Calculated surface energy, electron affinity and band gap of films that contain indium

Calculations with r2SCAN in VASP were carried out for 11 films that contain indium. The table gives the resulting surface energy, electron affinity and band gap.

| crystal | crystal structure | film | surface energy (J/m²) | electron affinity (eV) | band gap (eV) |
|---|---|---|---|---|---|
| InCl(001) | Cmcm | 9.0 Å | 0.13 | 3.235 | 2.2 |
| GaIn4P5(11-20) | R3m | 4.1 Å | 0.58 | 3.552 | 2.1 |
| In3BiS6(010) | P2_1/m | 7.7 Å | 0.42 | 4.694 | 1.6 |
| AlIn4Sb5(010) | Cm | 4.6 Å | 0.40 | 3.686 | 1.4 |
| In2SbAs(11-20) | P3m1 | 8.9 Å | 0.39 | 3.898 | 1.2 |
| CuInS2(110) | I-42d | 5.8 Å | 0.52 | 4.116 | 1.2 |
| Al2InSb3(100) | Imm2 | 8.9 Å | 0.56 | 3.944 | 1.1 |
| In2SbP(11-20) | P3m1 | 6.7 Å | 0.45 | 4.290 | 0.9 |
| InAlN2(11-20) | R3m | 5.0 Å | 1.76 | 4.246 | 0.8 |
| InCuTe2(110) | I-42d | 6.7 Å | 0.34 | 4.352 | 0.6 |
| AlIn2Sb3(010) | Imm2 | 6.8 Å | 0.50 | 4.412 | 0.5 |

The surface energy and the band gap do not appear to be related in any systematic way here.